# Density and lattice parameter a of crystals of space group R32 from calculation

Using rVV10 in the unnamed code, we calculated the density and lattice parameter a of 6 crystals of space group R32, which the table below summarizes. Unlike the other columns, the mean atomic mass is derived from the formula rather than calculated.

```
crystal  density (g/cm³)  a (Å)  mean atomic mass (u)
B6SbN5             3.013   4.75                  21.4
InB2N3             3.461   4.46                  29.7
B6AsN5             2.669   4.63                  17.5
B6PN5              2.182   4.58                  13.8
Ta3CN2            14.212   5.20                  97.1
GaB2N3             3.311   4.75                  22.2
```

Without exception, the order of the crystals in density matches their order in mean atomic mass. Of the crystals in the table, Ta3CN2 has the highest density (14.212 g/cm³) and B6PN5 the lowest density (2.182 g/cm³). Going down the group (B6PN5 2.182 g/cm³, B6AsN5 2.669 g/cm³, B6SbN5 3.013 g/cm³), the density increases at every step.